# Mean nearest-neighbour distance, surface energy, band gap and ionisation energy in films with (11-20) faces from calculations

The table below gives the mean nearest-neighbour distance, surface energy, band gap and ionisation energy for 12 films with (11-20) faces. All numbers come from r2SCAN calculations run in the unnamed plane-wave code.

```
crystal            crystal structure    film  mean nearest-neighbour distance (Å)  surface energy (J/m²)  band gap (eV)  ionisation energy (eV)
AlGaSbP(11-20)                   R3m   6.3 Å                                2.426                    0.7            0.4                    5.28
CsCd4As3(11-20)                 R-3m   9.0 Å                                2.781                    0.4            0.6                    4.08
CdHgTeS(11-20)                   R3m   6.7 Å                                2.577                    0.2            1.3                    5.60
ZnHgTeSe(11-20)                 P3m1   8.5 Å                                2.541                    0.1            1.5                    5.48
AlGa3InP5(11-20)                 R3m   7.8 Å                                2.352                    0.8            1.6                    5.68
CdSnO3(11-20)                    R-3   8.2 Å                                2.059                    1.3            1.7                    7.07
GaAlN2(11-20)                   P3m1   4.8 Å                                1.836                    2.3            2.0                    5.60
Zn4CdTeSe4(11-20)                R3m   6.1 Å                                2.453                    0.3            2.2                    5.81
CaSb2O6(11-20)                 P-31m  10.6 Å                                1.992                    1.5            2.5                    7.49
Be3CdSeS3(11-20)                 R3m   7.2 Å                                2.137                    0.2            2.7                    5.91
KYS2(11-20)                     R-3m   8.1 Å                                2.761                    0.7            2.9                    4.90
Al2O3(11-20)                     R-3   7.2 Å                                1.796                    2.0            4.3                    7.56
```

In most cases, a larger mean nearest-neighbour distance goes with a lower ionisation energy. The trend does not hold for Be3CdSeS3(11-20) and GaAlN2(11-20). Be3CdSeS3(11-20) has a mean nearest-neighbour distance of 2.137 Å, while GaAlN2(11-20) has 1.836 Å. However, Be3CdSeS3(11-20) has an ionisation energy of 5.91 eV, which is higher than the 5.60 eV of GaAlN2(11-20).

Likewise, CdHgTeS(11-20) and AlGaSbP(11-20) go against the tendency. The mean nearest-neighbour distance is larger for CdHgTeS(11-20) (2.577 Å) than for AlGaSbP(11-20) (2.426 Å). The ionisation energy of CdHgTeS(11-20) (5.60 eV) is nevertheless higher than that of AlGaSbP(11-20) (5.28 eV). A mean ionisation energy of 7.37 eV is found for the 3 crystals that contain oxygen. The remaining crystals give a mean of 5.37 eV. The highest ionisation energy in the table belongs to Al2O3(11-20) (7.56 eV). The lowest ionisation energy belongs to CsCd4As3(11-20) (4.08 eV).